The table below lists the bulk modulus, Young's modulus and volume per atom of 12 crystals that contain iron, calculated with PET-OMat-S in UPET.

```
crystal	bulk modulus (GPa)	Young's modulus (GPa)	volume per atom (Å³)
CrFeB (Fmmm)	222.97	369	9.1
VFe7B4 (Cmm2)	199.47	321	9.1
GaFe3C (Pm-3m)	200.36	293	10.5
Fe2NiPt (I4/mmm)	81.29	256	11.8
Fe2Sb2PS (Pm)	108.14	180	16.9
BaFe2PbO6 (P4/mmm)	122.64	175	12.6
MnFe3Co2Ni2 (Fmmm)	166.81	160	11.6
Fe7Co5Ni2 (P2/m)	165.91	133	11.5
Fe4CoNi2 (R-3m)	166.27	131	11.4
Ga2Fe9Ge (I4/mmm)	113.25	119	11.8
GdMgFe4 (F-43m)	57.77	112	15.0
Fe3GePb2 (P-6m2)	68.81	93	18.1
```

On the whole, the volume per atom is smaller where the bulk modulus is higher, though the tendency is not strict. BaFe2PbO6 and Fe2NiPt run against this tendency. BaFe2PbO6 has the higher bulk modulus of the two (122.64 GPa against 81.29 GPa), yet its volume per atom is larger (12.6 Å³ against 11.8 Å³).